Computed longitudinal speed of sound and lattice parameter c for crystals of space group I-4m2

The table lists the longitudinal speed of sound and lattice parameter c of 8 crystals of space group I-4m2, calculated with PBE+D3(BJ) in CP2K 2026.2.

| crystal | longitudinal speed of sound (km/s) | c (Å) |
|---|---|---|
| Al3SbAs2 | 5.4 | 17.44 |
| AlIn2As3 | 4.4 | 17.93 |
| Al3As2N | 6.4 | 15.20 |
| Zn3SeS2 | 5.0 | 16.43 |
| Al3As2P | 6.4 | 16.79 |
| Cd3SeS2 | 3.9 | 17.86 |
| GaIn2N3 | 5.8 | 14.71 |
| In3As2N | 4.2 | 17.13 |

Lattice parameter c and longitudinal speed of sound mostly move in opposite directions in this set. The trend does not hold for Al3As2P compared with GaIn2N3. With a lattice parameter c of 16.79 Å against 14.71 Å, Al3As2P still has the higher longitudinal speed of sound, 6.4 km/s against 5.8 km/s. Of the entries, 4 contain aluminium. Their mean longitudinal speed of sound is 5.7 km/s, compared with 4.7 km/s for the remainder.